The following table holds 9 crystals that contain antimony. For each of them the density and volume per atom were calculated with PET-OMat-S+D3(BJ), and the program used was UPET. Calculations of this kind do not tell us whether all of these crystals can actually be made. Some of them exist only on paper.

| crystal | structure | density (g/cm³) | volume per atom (Å³) |
|---|---|---|---|
| B3Sb2As | Imm2 | 5.943 | 16.3 |
| In7Sb3As3P | P1 | 5.503 | 30.7 |
| YBi2SbS6 | Cm | 5.469 | 24.9 |
| In4Sb2AsP | Pm | 5.437 | 30.9 |
| Ga4SbAs5 | I-4 | 5.149 | 25.0 |
| Sb4SeS5 | P2_1/m | 5.042 | 23.9 |
| In5SbP4 | R3m | 4.993 | 27.3 |
| B4SbP3 | P-43m | 4.167 | 12.8 |
| Nb2BiSbCl16 | C2 | 3.112 | 28.9 |

The density ranges from 3.112 g/cm³ for Nb2BiSbCl16 up to 5.943 g/cm³ for B3Sb2As. If we sort the crystals by density, their volume per atom follows no clear pattern. We use the relation density = mean atomic mass / volume per atom. Taking the mass in u and the volume in Å³, we multiply by 1.6605 to express the density in g/cm³. Of the crystals in the table, 4 contain arsenic. Their mean density is 5.508 g/cm³, while that of the others is 4.557 g/cm³.